**Calculated formation energy and volume per atom of crystals that contain aluminium**

The table lists the calculated formation energy and volume per atom of 9 crystals that contain aluminium, obtained at the r2SCAN+rVV10 level with the unnamed code.

| crystal | formation energy (eV/atom) | volume per atom (Å³) |
|---|---|---|
| ScAlN2 (Pna2_1) | -1.7876 | 12.05 |
| LaNbAlPbO6 (P4/nmm) | -2.8864 | 12.12 |
| Al2In4As5P (P3m1) | -0.4174 | 25.80 |
| Al5CoPd3 (Imm2) | -0.5859 | 13.90 |
| AlB5PN5 (P3m1) | -0.5688 | 9.97 |
| AlGa2As2P (Pm) | -0.5170 | 21.75 |
| AlFe2Mo (Heusler) | 0.0129 | 12.19 |
| Ca4TaNbAl2O12 (I4/mmm) | -3.2906 | 11.46 |
| YAl3O6 (R3) | -3.4320 | 9.53 |

The largest volume per atom belonged to Al2In4As5P (25.80 Å³), the smallest to YAl3O6 (9.53 Å³). Crystals with a larger volume per atom mostly had a higher formation energy as well.

Not every pair followed this tendency. LaNbAlPbO6 had the larger volume per atom (12.12 Å³ against 9.97 Å³ for AlB5PN5), yet its formation energy was lower: -2.8864 eV/atom against -0.5688 eV/atom. The expected order also failed to hold for AlGa2As2P and AlFe2Mo. It was AlGa2As2P that had the larger volume per atom, 21.75 Å³ against 12.19 Å³, but the formation energy of AlGa2As2P was lower, -0.5170 eV/atom against 0.0129 eV/atom for AlFe2Mo. The mean volume per atom was 19.17 Å³ for the 3 crystals that contain phosphorus and 11.88 Å³ for the remainder.

Calculations of this kind did not show whether all of these crystals could actually be made, and some of them existed only on paper.